### Crystals of three elements: mean nearest-neighbour distance and effective electron mass

For 7 crystals of three elements, the mean nearest-neighbour distance and effective electron mass were calculated with optB86b-vdW using VASP 6.6.1, and the results are collected in the table below. The mean atomic mass is determined by the formula and does not depend on the calculations.

<table>
<tr><th>crystal</th><th>mean atomic mass (u)</th><th>mean nearest-neighbour distance (Å)</th><th>electron mass (mₑ)</th></tr>
<tr><td>PbZrO3 (P4mm)</td><td>69.3</td><td>2.15</td><td>0.33</td></tr>
<tr><td>ZrGeO4 (P-4m2)</td><td>38.0</td><td>1.96</td><td>0.26</td></tr>
<tr><td>Li2CN2 (I4/mmm)</td><td>10.8</td><td>1.57</td><td>0.74</td></tr>
<tr><td>Ca2ZnO3 (P-6m2)</td><td>32.3</td><td>2.22</td><td>0.34</td></tr>
<tr><td>AlB2N3 (I-4m2)</td><td>15.1</td><td>1.65</td><td>0.44</td></tr>
<tr><td>Li2SiN2 (I4/mmm)</td><td>14.0</td><td>1.79</td><td>0.35</td></tr>
<tr><td>HfPbO3 (P4mm)</td><td>86.7</td><td>2.15</td><td>0.31</td></tr>
</table>

The effective electron mass ranges from 0.26 mₑ for ZrGeO4 to 0.74 mₑ for Li2CN2. There is a general tendency for the mean atomic mass to fall as the effective electron mass rises: a larger effective electron mass mostly goes with a lower mean atomic mass. PbZrO3 and ZrGeO4 go against this tendency. The effective electron mass is larger for PbZrO3 (0.33 mₑ) than for ZrGeO4 (0.26 mₑ), whereas the mean atomic mass of PbZrO3, 69.3 u, is higher than that of ZrGeO4, 38.0 u. Averaged over the 4 crystals that contain oxygen, the effective electron mass is 0.31 mₑ. The remaining crystals average 0.51 mₑ.